Calculations with PBE, run in VASP, supplied the electronic permittivity and minimum optical phonon frequency of the 12 crystals that contain barium collected in the table below.

```
crystal             electronic relative permittivity  min. optical phonon at Γ (cm⁻¹)
BaSb2O6 (P-31m)                                3.463                             86.9
BaO (P6_3/mmc)                                 3.643                             76.2
BaH2 (fluorite)                                3.721                            509.1
BaSrO2 (R-3m)                                  4.082                             74.5
BaSrHfSnO6 (Pmmm)                              4.404                            -67.8
BaO (NiAs type)                                4.493                             74.5
BaO (P4/nmm)                                   4.505                            114.5
BaSrZrHfO6 (Pmmm)                              4.616                            -91.6
Ba2TaBiO6 (Pmm2)                               4.617                            -29.9
BaCaSn2O6 (P4/mmm)                             4.626                           -125.5
BaZr2SnO6 (Amm2)                               5.382                            -84.6
BaPbSO (R3m)                                   6.972                             33.1
```

The electronic permittivity spans a range from 3.463 for BaSb2O6 up to 6.972 for BaPbSO. Broadly speaking, a higher electronic permittivity goes hand in hand with a lower minimum optical phonon frequency in this table. BaPbSO and BaSrZrHfO6 go against the tendency: BaPbSO has the higher electronic permittivity of the two (6.972 against 4.616), while its minimum optical phonon frequency is higher (33.1 cm⁻¹ against -91.6 cm⁻¹). A second exception involves BaO (P4/nmm) and BaSrO2: BaO (P4/nmm) has the higher electronic permittivity, 4.505 against 4.082, yet its minimum optical phonon frequency is higher, at 114.5 cm⁻¹ compared with 74.5 cm⁻¹ for BaSrO2.

Any negative value among the phonon frequencies in the table should be read as an imaginary frequency. Such a frequency signals that the structure cannot remain stable in the form shown. Whether all of these crystals can be produced is a question such calculations leave open. Some of them are, for now, purely hypothetical.